Each row holds one of 7 crystals of space group I4/mmm. The columns give Young's modulus, bulk modulus and density. The values come from calculations with PBE+D3(BJ) in CP2K 2026.2.

| crystal | Young's modulus (GPa) | bulk modulus (GPa) | density (g/cm³) |
|---|---|---|---|
| Bi2TeO2 | 101.10 | 77.1 | 9.387 |
| Bi2SeO2 | 92.30 | 83.1 | 9.291 |
| Bi2SO2 | 61.83 | 89.0 | 8.941 |
| Sn | 31.51 | 50.4 | 7.210 |
| LaC2 | 93.81 | 100.9 | 5.384 |
| Cs5KTe2H2 | 24.31 | 13.1 | 4.066 |
| Li3Ag | 32.07 | 31.8 | 3.475 |

The Young's modulus ranges from 24.31 GPa for Cs5KTe2H2 to 101.10 GPa for Bi2TeO2. In most pairs of crystals, the one with the higher bulk modulus also has the higher Young's modulus. One exception is Bi2SO2. Its bulk modulus of 89.0 GPa exceeds the 77.1 GPa of Bi2TeO2. Its Young's modulus, 61.83 GPa, is nevertheless lower than the 101.10 GPa of Bi2TeO2. One element moves down its group in Bi2SO2 61.83 GPa, Bi2SeO2 92.30 GPa, Bi2TeO2 101.10 GPa. The Young's modulus climbs at every step. The 3 crystals that contain oxygen have a mean Young's modulus of 85.08 GPa. For the others the mean is 45.42 GPa.